## Results for crystals that contain indium: minimum direct gaps

We calculated the minimum direct gaps of 9 crystals that contain indium. The calculations used PBEsol+D3(BJ) and were run in VASP. Before these calculations, the structures had been relaxed with PBE. The mean atomic mass column is not computed. It is fixed by the chemical formula.

| crystal | structure | mean atomic mass (u) | minimum direct gap (eV) |
|---|---|---|---|
| Zn2Al3InO8 | Cm | 32.5 | 2.016 |
| Al2InN3 | P3m1 | 35.1 | 1.058 |
| AlInO3 | C2/m | 38.0 | 2.333 |
| AlInO3 | Cc | 38.0 | 2.252 |
| In2SiGeO7 | Cm | 40.2 | 2.171 |
| InAlN2 | P3m1 | 42.5 | 0.259 |
| GaIn3Cd2O8 | R-3m | 54.8 | 0.878 |
| AlGaInAs3 | Imm2 | 72.7 | 0.206 |
| AlInAs2 | R3m | 72.9 | 0.306 |

At the top of the range in minimum direct gap is AlInO3 (C2/m), with 2.333 eV. At the bottom is AlGaInAs3, with 0.206 eV. Crystals with a higher mean atomic mass mostly have a smaller minimum direct gap. AlInO3 (C2/m) and Zn2Al3InO8 go against this. AlInO3 (C2/m) has a higher mean atomic mass (38.0 u against 32.5 u), yet its minimum direct gap is larger (2.333 eV against 2.016 eV). Of the crystals in the table, 5 contain oxygen. They average 1.930 eV in minimum direct gap. The remaining crystals average 0.457 eV.